This update covers 8 crystals of two elements, with the minimum optical phonon frequency, Fermi velocity, maximum zone-centre phonon frequency without LO shift and formation energy of each calculated with LDA in VASP.

```
crystal              min. optical phonon at Γ (cm⁻¹)  mean Fermi velocity (×10⁵ m/s)  max. phonon at Γ, no LO shift (cm⁻¹)  formation energy (eV/atom)
V2Co (antifluorite)                            223.6                             2.4                                   250                        0.35
V3Ag (Cu3Au type)                              117.4                             2.5                                   283                        0.34
NiRu2 (P-3m1)                                  111.0                             3.7                                   266                        0.16
CuIr (WC type)                                 108.8                             3.1                                   256                        0.15
CoRh (Pmmn)                                    145.3                             2.7                                   289                        0.08
Al2Cd (CdI2 type)                               58.8                            12.3                                   269                        0.07
MgAl2 (CdI2 type)                              129.5                            11.6                                   284                        0.02
HfZn3 (Cu3Au type)                             112.3                             4.9                                   200                       -0.21
```

None of the other crystals reaches the formation energy of V2Co, which is 0.35 eV/atom, and none goes below that of HfZn3, which is -0.21 eV/atom. On the whole, the Fermi velocity goes down as the formation energy goes up, although some crystals may not fit the trend. Compare NiRu2 with CoRh. The formation energy is higher for NiRu2 (0.16 eV/atom against 0.08 eV/atom), but the Fermi velocity of NiRu2 is higher (3.7 ×10⁵ m/s against 2.7 ×10⁵ m/s). HfZn3 and Al2Cd break the tendency too, since Al2Cd reaches the higher formation energy (0.07 eV/atom against -0.21 eV/atom) but ends up with the higher Fermi velocity (12.3 ×10⁵ m/s against 4.9 ×10⁵ m/s).